The maximum gap near the Fermi level, change in volume per atom and distance to the site's neighbours given here for 12 point defects in crystals that contain aluminium are calculated values (r2SCAN, VASP 6.6.1).

| crystal | crystal structure | defect | max. gap near the Fermi level (eV) | change in volume (%) | mean distance to neighbours (Å) |
|---|---|---|---|---|---|
| Al4GeO8 | C2/m | Sn-doped, cell of 26 atoms | 3.500 | 6.7 | 2.163 |
| GaAl3N4 | Pm | C-doped, cell of 32 atoms | 3.001 | 1.0 | 1.965 |
| Al2GaInO6 | R3 | Mo-doped, cell of 40 atoms | 2.465 | 2.9 | 2.097 |
| Al4C3 | R-3m | Mg-doped, cell of 28 atoms | 2.057 | 1.3 | 2.224 |
| AlIn3O6 | R3 | 16.7% Ge | 1.934 | −1.7 | 2.088 |
| Al4SeC2S | I-4 | Cl-doped, cell of 64 atoms | 1.825 | −0.3 | 2.568 |
| Al2GaAsP2 | Imm2 | Si-doped, cell of 30 atoms | 1.669 | −1.0 | 2.328 |
| Al2AsP | P3m1 | C-doped, cell of 48 atoms | 1.579 | −2.1 | 2.034 |
| AlP | zinc blende | 6.25% Br | 1.411 | 1.2 | 2.774 |
| Al3SbAs2 | P3m1 | P-doped, cell of 24 atoms | 1.188 | −3.2 | 2.395 |
| AlGa3InAs5 | Imm2 | 20% Si | 0.775 | −0.7 | 2.446 |
| Al3GaBiSb3 | Pmm2 | Si-doped, cell of 32 atoms | 0.671 | 0.7 | 2.666 |

The maximum gap near the Fermi level ranges from 0.671 eV for Si-doped Al3GaBiSb3 to 3.500 eV for Sn-doped Al4GeO8. The maximum gap near the Fermi level tends to decrease as the distance to the site's neighbours increases: crystals whose distance to the site's neighbours is larger mostly have a smaller maximum gap near the Fermi level. Although the distance to the site's neighbours of Mg-doped Al4C3 (2.224 Å) is larger than that of C-doped Al2AsP (2.034 Å), the maximum gap near the Fermi level of Mg-doped Al4C3 (2.057 eV) is larger than that of C-doped Al2AsP (1.579 eV). Grouping the table by whether the crystals contain oxygen gives a mean maximum gap near the Fermi level of 2.633 eV for those 3 crystals and 1.575 eV for the others.